MACE 0.3.16 calculations with MACE-MPA-0 gave the maximum shift of a host atom and defect formation energy of the 15 hydrogen interstitials in the table.

```
crystal     crystal structure                            defect  max. shift of a host atom (Å)  defect formation energy (eV)
HfB2                   P6/mmm  H interstitial, cell of 25 atoms                           0.07                           0.9
Zr7HfN8                  C2/m  H interstitial, cell of 33 atoms                           0.13                           0.9
SiGeO4                     Pc  H interstitial, cell of 25 atoms                           0.52                           0.8
Au                        bcc  H interstitial, cell of 33 atoms                           0.18                           0.7
YBi                 rock salt  H interstitial, cell of 33 atoms                           0.26                           0.6
AlGa2InO6                  R3  H interstitial, cell of 41 atoms                           0.21                           0.5
HfTiC2                   R-3m  H interstitial, cell of 29 atoms                           0.09                           0.5
SrLi2Nb2O7               Cmcm  H interstitial, cell of 25 atoms                           0.47                           0.2
Sc2AlInO6                  R3  H interstitial, cell of 41 atoms                           0.16                           0.2
AlSb                       P1  H interstitial, cell of 31 atoms                           0.27                           0.2
ZrO2                 P4_2/mnm  H interstitial, cell of 25 atoms                           0.33                           0.0
Nb5Te4                   I4/m  H interstitial, cell of 28 atoms                           0.16                          −0.5
TaV2              cubic Laves  H interstitial, cell of 25 atoms                           0.08                          −0.5
Sr                        bcc  H interstitial, cell of 33 atoms                           0.21                          −0.7
LaCoSi                 P4/nmm  H interstitial, cell of 25 atoms                           0.07                          −1.0
```

No pattern connecting maximum shift of a host atom and defect formation energy emerges from this table. Crystals that contain hafnium (3 in the table) average 0.8 eV in defect formation energy, while the others average 0.0 eV.